### Crystals of space group P3m1: density of states near the Fermi level and density

For 14 crystals of space group P3m1, the table gives density of states near the Fermi level and density. Everything in it was computed with PBE in ABINIT.

```
crystal,DOS within 0.2 eV of the Fermi level (states/eV per atom),density (g/cm³)
TaVMo,1.1,11.43
ZrHf2CN2,0.3,11.06
Hf2TiC2N,0.2,10.56
Zr2HfCN2,0.3,8.99
Y2MgAu2Sn,0.8,8.25
SnPbBi2,0.3,7.98
HgSiBiN,0.2,7.91
TaSiC2,0.2,7.79
ZnHgBiBr,0.2,6.50
ZnHgBiCl,0.2,6.22
InBAs2,0.2,5.42
InBP2,0.1,4.23
MgSiAs2,0.2,3.39
MgSiP2,0.2,2.18
```

There is a general tendency for the density to be higher where the density of states near the Fermi level is higher, with some exceptions. One exception is SnPbBi2 compared with Hf2TiC2N: the density of states near the Fermi level of SnPbBi2 is higher (0.3 states/eV per atom against 0.2 states/eV per atom), but its density is lower, at 7.98 g/cm³ against 10.56 g/cm³.

The highest density here belongs to TaVMo, at 11.43 g/cm³. The lowest density belongs to MgSiP2, at 2.18 g/cm³. The 3 crystals that contain hafnium have a mean density of 10.20 g/cm³. The rest come to 6.48 g/cm³.